For 16 crystals that contain tantalum, the table gives the mean nearest-neighbour distance and density of states near the Fermi level. These are calculated values, obtained with PBE in CP2K.

```
crystal,mean nearest-neighbour distance (Å),DOS within 0.2 eV of the Fermi level (states/eV per atom)
Ta3WC4 (Pm-3m),2.22,0.347
ZrTaSi2 (P2_1/m),2.56,0.465
Ta3Co3SiGe2 (P-6),2.45,0.770
Ta2W3C2N3 (P3m1),2.20,0.183
TaCrH (Amm2),1.88,0.622
CaTaNb2O6 (Amm2),2.04,0.320
TaW6Mo (P2/m),2.74,0.425
Ta3SiC4 (P-43m),1.99,0.540
Ta2CrN3 (P-62m),2.00,0.264
ZrTaAl2 (P4/mmm),2.90,0.580
Ta2Mo2CN3 (C2/m),2.17,0.228
TaNbSi (P3m1),2.55,0.490
Ta2Al3Ru3 (Pmmm),2.66,0.474
TiTaSi2 (R-3m),2.55,0.606
TaMo7 (P2/m),2.74,0.558
HfTaSi4 (F222),2.59,0.227
```

- Of all entries, ZrTaAl2 has the largest mean nearest-neighbour distance (2.90 Å) and TaCrH has the smallest mean nearest-neighbour distance (1.88 Å).
- If you sort the entries by mean nearest-neighbour distance, the density of states near the Fermi level does not follow any clear pattern.
- A similar mean nearest-neighbour distance does not guarantee a similar density of states near the Fermi level. Compare ZrTaSi2 (2.56 Å, 0.465 states/eV per atom) with HfTaSi4 (2.59 Å, 0.227 states/eV per atom).